**Results for films that contain oxygen: surface energy and mean nearest-neighbour distance**

We ran SevenNet-0+D3(BJ) calculations in SevenNet for 16 films that contain oxygen, and the table gives their surface energy and mean nearest-neighbour distance.

| crystal | crystal structure | film | surface energy (J/m²) | mean nearest-neighbour distance (Å) |
|---|---|---|---|---|
| In2O3(0001) | R-3c | 7.3 Å | 1.227 | 2.0820 |
| MgZnO2(11-20) | P3m1 | 8.2 Å | 1.454 | 1.9372 |
| HfTiO4(100) | C2/m | 10.1 Å | 1.172 | 1.9445 |
| Nb2O5(010) | Pmmn | 19.3 Å | 0.826 | 1.8825 |
| SnO2(0001) | P3_221 | 8.3 Å | 0.797 | 1.9610 |
| Ba2YNbO6(110) | Fm-3m | 8.9 Å | 1.443 | 2.1765 |
| HfSiO4(100) | I-4m2 | 5.6 Å | 0.812 | 1.7714 |
| Ca4SbAsO(100) | I4mm | 11.4 Å | 0.895 | 2.5817 |
| HfSnO4(100) | Cmmm | 13.7 Å | 1.163 | 2.0360 |
| SiO2(110) | rutile | 14.7 Å | 1.659 | 1.7480 |
| Sc2Si2O7(110) | C2/m | 15.2 Å | 1.151 | 1.7156 |
| YTaO4(010) | P2/c | 16.3 Å | 0.954 | 1.9753 |
| ZnO(110) | zinc blende | 4.8 Å | 1.178 | 1.9119 |
| LiBiO3(11-20) | R-3c | 8.1 Å | 1.251 | 1.9657 |
| La3YO6(11-20) | P3m1 | 3.8 Å | 1.102 | 2.2083 |
| Bi2SeO2(101) | I4/mmm | 11.2 Å | 0.710 | 2.3901 |

The surface energy ranges from 0.710 J/m² for Bi2SeO2(101) up to 1.659 J/m² for SiO2(110). In this table, the mean nearest-neighbour distance and the surface energy are not related in any clear way. The mean nearest-neighbour distance hardly differs between MgZnO2(11-20) and SnO2(0001), at 1.9372 Å and 1.9610 Å, while the surface energy is 1.454 J/m² for MgZnO2(11-20) and 0.797 J/m² for SnO2(0001).